**Young's modulus, elastic constant C33 and maximum zone-centre phonon frequency without LO shift of crystals of space group P-4m2**

Tabulated are calculated Young's modulus, elastic constant C33 and maximum zone-centre phonon frequency without LO shift (LDA, CP2K 2026.2) for 9 crystals of space group P-4m2.

```
crystal	Young's modulus (GPa)	C33 (GPa)	max. phonon at Γ, no LO shift (cm⁻¹)
CdHgI4	18	18.5	170
Cd2TeS	43	65.1	245
GeSn2C	126	139.5	491
Zn3CdO4	87	173.6	541
ScInN2	124	175.4	602
Al2PN	173	152.9	621
GaAlN2	296	286.5	706
Al3BP2N2	247	221.5	734
InBN2	309	448.7	897
```

A higher elastic constant C33 tends to go with a higher maximum zone-centre phonon frequency without LO shift. Counter to this, the maximum zone-centre phonon frequency without LO shift of Zn3CdO4 (541 cm⁻¹) is lower than that of Al2PN (621 cm⁻¹), although Zn3CdO4 has the higher elastic constant C33 (173.6 GPa against 152.9 GPa). A mean maximum zone-centre phonon frequency without LO shift of 319 cm⁻¹ holds for the 3 crystals that contain cadmium, compared with 675 cm⁻¹ for the others. Extremes of maximum zone-centre phonon frequency without LO shift: InBN2 at 897 cm⁻¹ and CdHgI4 at 170 cm⁻¹.